Calculations with PBEsol, performed in the unnamed plane-wave code, provide the transverse speed of sound, elastic constant C44 and Poisson's ratio of the 12 crystals that contain molybdenum shown below.

| crystal | structure | transverse speed of sound (km/s) | C44 (GPa) | Poisson's ratio |
|---|---|---|---|---|
| CoNiCuMo | I-4m2 | 3.0 | 118.5 | 0.3382 |
| V3MoC2 | P-3m1 | 4.5 | 101.7 | 0.2614 |
| TiMoN2 | P6_3/mmc | 5.5 | 239.6 | 0.2241 |
| RhMo3 | Pm-3n | 3.1 | 76.8 | 0.3333 |
| ZrTiIrMo | F-43m | 2.8 | 73.0 | 0.3161 |
| ZrMo3N4 | P-3m1 | 5.0 | 261.9 | 0.2342 |
| Al5CuWMo | P4/mmm | 4.0 | 111.4 | 0.2214 |
| HfMoSi | P-62m | 3.0 | 118.0 | 0.2907 |
| TiAlMo2C2 | P6_3/mmc | 4.5 | 162.7 | 0.2511 |
| VMo4Si2Ge | I4/mcm | 3.8 | 116.7 | 0.2813 |
| WMo7N8 | P3m1 | 4.7 | 290.8 | 0.2453 |
| HfMoCN | P3m1 | 4.0 | 150.2 | 0.2505 |

Among these crystals, CoNiCuMo shows the highest Poisson's ratio (0.3382), while Al5CuWMo shows the lowest (0.2214). As a rule, though with some exceptions, the Poisson's ratio is lower for crystals whose transverse speed of sound is higher. Compared with Al5CuWMo, WMo7N8 has a higher transverse speed of sound (4.7 km/s versus 4.0 km/s) but a higher Poisson's ratio (0.2453 versus 0.2214), contrary to the general pattern. For the 4 crystals that contain nitrogen, the mean Poisson's ratio comes to 0.2385, whereas the other crystals average 0.2867.